This table contains 15 crystals that contain europium with their net spin moment per atom and formation energy, calculated with PBE in VASP.

```
crystal	net moment per atom (μB)	formation energy (eV/atom)
Eu2TeO (R-3m)	3.50	-2.0227
Eu2SeS (R-3m)	3.49	-2.1077
Eu2InHg (Heusler)	3.48	-0.5315
EuPbTe2 (R-3m)	1.75	-1.0275
SrEuTeSe (R3m)	1.75	-1.8629
EuCdTeS (R3m)	1.75	-1.0925
EuZnSe2 (R-3m)	1.74	-1.1306
EuSiN2 (P3m1)	1.73	-0.6238
EuGeN2 (P3m1)	1.67	-0.3040
EuSnN2 (P3m1)	1.65	-0.3314
EuCuO2 (R-3m)	1.50	-2.0345
EuRh2As2 (I4/mmm)	1.42	-0.8244
EuZn2SeC (P3m1)	1.40	-0.2767
EuCd2Sb2 (P-3m1)	1.39	-0.5033
SrEuAl8 (Cmmm)	0.69	-0.2619
```

Among the crystals listed, formation energy is highest for SrEuAl8 and lowest for Eu2SeS, with -0.2619 eV/atom and -2.1077 eV/atom respectively. A larger net spin moment per atom mostly goes with a lower formation energy. Eu2InHg departs from the tendency relative to EuCuO2: net spin moment per atom 3.48 μB against 1.50 μB, formation energy -0.5315 eV/atom against -2.0345 eV/atom. Its formation energy is thus higher although its net spin moment per atom is larger.

The data say nothing about whether the crystals can be prepared. Some of them are purely hypothetical.